### Table of mean nearest-neighbour distance, maximum zone-centre phonon frequency without LO shift, minimum optical phonon frequency and formation energy for crystals of three elements

The values in this table are mean nearest-neighbour distance, maximum zone-centre phonon frequency without LO shift, minimum optical phonon frequency and formation energy for 19 crystals of three elements, calculated in UPET 0.3.1 at the PET-MAD-S 1.6 level.

| crystal | mean nearest-neighbour distance (Å) | max. phonon at Γ, no LO shift (cm⁻¹) | min. optical phonon at Γ (cm⁻¹) | formation energy (eV/atom) |
|---|---|---|---|---|
| GaIn4Sb5 (Imm2) | 2.761 | 201 | 38.72 | -0.2300 |
| Li3Zn2Bi2 (C2/m) | 2.722 | 281 | 25.85 | -0.3337 |
| Cu5AgSn2 (Pm) | 2.646 | 201 | 70.12 | 0.0687 |
| NbWSi4 (C2/m) | 2.630 | 389 | 179.57 | -0.3823 |
| ScAl8Cu4 (I4/mmm) | 2.591 | 394 | 78.86 | -0.3027 |
| RbNa2S3 (Amm2) | 2.561 | 495 | 23.12 | -1.0202 |
| TaNbSi2 (P4/mmm) | 2.556 | 386 | -101.35 | -0.1644 |
| Al8Cu3Ru (C222) | 2.529 | 365 | 53.42 | -0.2382 |
| HfSiGe2 (P3m1) | 2.463 | 380 | -29.72 | 0.2700 |
| Rb2CaH4 (I4/mmm) | 2.449 | 1169 | 61.99 | -0.4095 |
| HfNb2C (P6_3/mmc) | 2.430 | 592 | 36.50 | -0.4348 |
| Sc2Cl3F3 (P-6m2) | 2.303 | 418 | -184.18 | -2.7488 |
| W4SN (I-4m2) | 2.265 | 430 | -114.20 | 0.4652 |
| In6PN5 (P3m1) | 2.188 | 576 | 37.60 | -0.0829 |
| RuWN2 (P6_3/mmc) | 2.143 | 580 | 60.86 | 0.0259 |
| WMoC (R3m) | 2.139 | 624 | 118.88 | -0.0743 |
| InCu2N (Cmcm) | 2.080 | 776 | -63.83 | 0.3780 |
| Au4N3F3 (C2) | 2.031 | 639 | -133.25 | 0.3349 |
| Si9GeC4 (Cm) | 1.946 | 794 | 140.01 | 0.1782 |

Crystals with a larger mean nearest-neighbour distance tend to have a lower maximum zone-centre phonon frequency without LO shift, though this is a tendency rather than a strict rule. The trend does not hold everywhere. Rb2CaH4 has a larger mean nearest-neighbour distance than RuWN2 (2.449 Å vs. 2.143 Å), and still its maximum zone-centre phonon frequency without LO shift (1169 cm⁻¹) is higher than that of RuWN2 (580 cm⁻¹). HfSiGe2 and Rb2CaH4 have nearly the same mean nearest-neighbour distance (2.463 Å and 2.449 Å), but their maximum zone-centre phonon frequencies without LO shift differ clearly, at 380 cm⁻¹ and 1169 cm⁻¹. In the table of phonon frequencies, a negative value stands for an imaginary frequency. When one appears, the structure is not stable in this form.